# Calculated density and refractive index for crystals that contain caesium

For each of 10 crystals that contain caesium, the density and refractive index were calculated with PBE, using VASP, and are entered in the table.

| crystal | structure | density (g/cm³) | long-wavelength refractive index |
|---|---|---|---|
| Cs2GeCl6 | Fm-3m | 3.09 | 1.65 |
| CsLiSO4 | P6_3 | 3.30 | 1.54 |
| CsBr | rock salt | 3.50 | 1.58 |
| Cs2YAgCl6 | Fm-3m | 3.52 | 1.76 |
| Cs2ScAgCl6 | Fm-3m | 3.53 | 1.83 |
| CsGaF4 | I-4m2 | 3.58 | 1.41 |
| CsCl | CsCl type | 3.76 | 1.66 |
| CsScPBr | R3m | 3.95 | 2.48 |
| Cs2InAuBr6 | I4/mmm | 4.62 | 2.13 |
| CsLi6BiO6 | R-3m | 4.92 | 2.03 |

The highest refractive index in the table is that of CsScPBr (2.48), the lowest that of CsGaF4 (1.41). In crystals whose density is higher, the refractive index is mostly higher.

The trend fails for CsGaF4 and Cs2GeCl6. Although the density of CsGaF4 is higher (3.58 g/cm³, against 3.09 g/cm³), its refractive index is lower, at 1.41 against 1.65. The 3 crystals that contain bromine have a mean refractive index of 2.06, the others one of 1.70. Whether every crystal here can be made is not something these calculations show. Some are purely on paper.